The following table covers 12 crystals that contain arsenic. It shows their calculated shear modulus, volume per atom and elastic constant C12, obtained with PET-OMAD-S in UPET.

| crystal | structure | shear modulus (GPa) | volume per atom (Å³) | C12 (GPa) |
|---|---|---|---|---|
| CaPb2BiAs | P3m1 | 4.59 | 31.42 | 42.40 |
| NaAsF6 | Fm-3m | 8.59 | 17.14 | 5.76 |
| KZnAs | P6_3/mmc | 23.06 | 25.80 | 32.25 |
| K2Be2BiAs | P-6m2 | 24.32 | 25.50 | 25.83 |
| Ga2In5SbAs6 | R3m | 24.77 | 27.54 | 34.37 |
| CaMg2BiAs | P3m1 | 26.87 | 26.10 | 30.97 |
| In5AsP2N2 | I-4m2 | 33.00 | 21.50 | 40.45 |
| Ga3As2N | P3m1 | 36.22 | 18.69 | 62.69 |
| Al2GaAsP2 | I-4m2 | 40.56 | 21.13 | 31.27 |
| PdAsS | P2_13 | 41.79 | 17.39 | 76.88 |
| GaB3As2N2 | P3m1 | 66.08 | 11.15 | 177.43 |
| GaMoAs | I4mm | 123.96 | 14.92 | 113.42 |

Compare the columns for shear modulus and elastic constant C12. Where the shear modulus is higher, the elastic constant C12 is mostly higher too. Not every pair fits. Compare CaMg2BiAs (shear modulus 26.87 GPa, elastic constant C12 30.97 GPa) with CaPb2BiAs (shear modulus 4.59 GPa, elastic constant C12 42.40 GPa). The shear modulus is higher for CaMg2BiAs, and yet the elastic constant C12 is lower. Averaged over the 3 crystals that contain nitrogen, the elastic constant C12 is 93.52 GPa. Averaged over all other crystals, it is 43.68 GPa. For the elastic constant C12, the two ends of the range are GaB3As2N2 and NaAsF6. GaB3As2N2 sits at the top with 177.43 GPa, and NaAsF6 sits at the bottom with 5.76 GPa.